For 15 crystals of space group I4/mmm, the table gives the shear modulus, elastic constant C11, mean nearest-neighbour distance and longitudinal speed of sound as calculated with PBEsol. The calculations were run in the unnamed plane-wave code.

| crystal | shear modulus (GPa) | C11 (GPa) | mean nearest-neighbour distance (Å) | longitudinal speed of sound (km/s) |
|---|---|---|---|---|
| LiAu8 | 27 | 198.0 | 2.8161 | 3.29 |
| Ti2MoCN2 | 190 | 584.7 | 2.1089 | 9.24 |
| Nb7Ru | 70 | 288.2 | 2.7863 | 5.66 |
| NiCu2Pt | 62 | 257.4 | 2.5682 | 4.75 |
| Hf4TiN5 | 177 | 512.3 | 2.1883 | 6.44 |
| VRh8 | 167 | 533.0 | 2.6228 | 6.52 |
| TiCo2Si2 | 98 | 297.7 | 2.3161 | 7.43 |
| Ta2NbW5 | 118 | 425.9 | 2.7592 | 4.98 |
| V7Ru | 61 | 294.5 | 2.5332 | 6.39 |
| BaCu2S2 | 35 | 147.7 | 2.5328 | 4.56 |
| Ba2Ca3As2O2 | 29 | 103.5 | 2.6789 | 4.45 |
| Cr2Ga | 106 | 355.9 | 2.4385 | 6.65 |
| ThPd2Ge2 | 51 | 197.6 | 2.6321 | 4.48 |
| V4Pd5 | 50 | 268.1 | 2.6385 | 5.36 |
| FeCo8 | 109 | 411.8 | 2.4298 | 6.45 |

- In this table, a larger mean nearest-neighbour distance mostly goes along with a lower longitudinal speed of sound.
- BaCu2S2 and Nb7Ru are one counterexample. The mean nearest-neighbour distance of Nb7Ru (2.7863 Å) is larger than that of BaCu2S2 (2.5328 Å), but the longitudinal speed of sound of Nb7Ru (5.66 km/s) is higher than that of BaCu2S2 (4.56 km/s).
- The mean nearest-neighbour distance ranges from 2.1089 Å for Ti2MoCN2 to 2.8161 Å for LiAu8.